**Computed maximum zone-centre phonon frequency without LO shift and formation energy for crystals of four elements**

This entry collects 13 crystals of four elements. For each one I list the maximum zone-centre phonon frequency without LO shift and formation energy, calculated in UPET 0.3.1 at the PET-MAD-S 1.6 level.

| crystal | max. phonon at Γ, no LO shift (cm⁻¹) | formation energy (eV/atom) |
|---|---|---|
| Si3GeSn2P8 (Pm) | 530.8 | 0.10 |
| GaAuAsP (R3m) | 341.2 | -0.09 |
| AlIn2SbP2 (P-3m1) | 272.1 | -0.14 |
| AgAuPd6Sn4 (P-3m1) | 170.6 | -0.39 |
| Na2LiAs3S6 (P2/m) | 444.5 | -0.48 |
| Zr3Hf2Ti3Si8 (Pmm2) | 379.5 | -0.52 |
| Al2Ga2InP5 (Imm2) | 455.2 | -0.56 |
| TaWCN (Cm) | 610.0 | -0.64 |
| Cd3TeSeS (Cm) | 259.6 | -0.71 |
| Hf2Nb2VC5 (R3m) | 681.2 | -0.83 |
| CaAlGaSe4 (I-4) | 363.3 | -1.25 |
| Lu4AsPSe3 (P-6m2) | 247.9 | -1.50 |
| Cs2RbBiF6 (Fm-3m) | 447.4 | -2.85 |

In these crystals the formation energy and the maximum zone-centre phonon frequency without LO shift look unrelated. The maximum zone-centre phonon frequency without LO shift runs from 170.6 cm⁻¹ for AgAuPd6Sn4 up to 681.2 cm⁻¹ for Hf2Nb2VC5. Mean maximum zone-centre phonon frequency without LO shift: 290.3 cm⁻¹ over the 3 crystals that contain selenium, 433.2 cm⁻¹ over all others.